Table 1 gives calculated values of band gaps for 6 crystals of space group C2/m that contain selenium. The calculations used LDA and were run in GPAW. The geometries used here come from an earlier relaxation with r2SCAN. The mean atomic mass requires no calculation beyond the formula of each crystal.

```
crystal     mean atomic mass (u)  band gap (eV)
Nb2Se5                      83.0            0.0
Ge3Te2Se                    92.0            0.3
Pb3Te2Se                   159.3            0.5
In2Se3                      93.3            0.0
TiSn3Se4S4                  70.7            0.0
KHgSe                      106.2            0.6
```

Crystals with a larger band gap tend to have a higher mean atomic mass. One exception concerns Ge3Te2Se and In2Se3. Of the two, Ge3Te2Se has the larger band gap, at 0.3 eV compared with 0.0 eV. Its mean atomic mass of 92.0 u is nevertheless lower than the 93.3 u found for In2Se3.